For 13 crystals that contain oxygen, the table gives the mean nearest-neighbour distance, bulk modulus and band gap as calculated with PBEsol in Quantum ESPRESSO.

```
crystal	structure	mean nearest-neighbour distance (Å)	bulk modulus (GPa)	band gap (eV)
Na8SeO3	Pm-3m	2.52	38	1.57
GeC3O8	C2	1.41	92	4.18
ScNO4	I4_1/amd	1.50	132	3.41
YVO4	I4_1/amd	1.81	138	2.90
Mg2TiSnO6	R3	1.97	159	3.16
CdCoO2	P4/mmm	2.22	168	0.00
ZnBeO2	Pmn2_1	1.72	168	2.35
Ba2TiMnO6	Fm-3m	2.11	181	0.92
SrTi2PbO6	Fm-3m	2.12	188	1.95
MgTiO3	cubic perovskite	2.06	195	1.72
TiGeO3	cubic perovskite	2.08	197	2.03
LaAlO3	cubic perovskite	2.04	209	3.46
Al3InO6	R3	1.90	215	3.68
```

Across these crystals, the mean nearest-neighbour distance gives no clear indication of the bulk modulus. Of the crystals listed, Al3InO6 has the highest bulk modulus, at 215 GPa, and Na8SeO3 the lowest bulk modulus, at 38 GPa.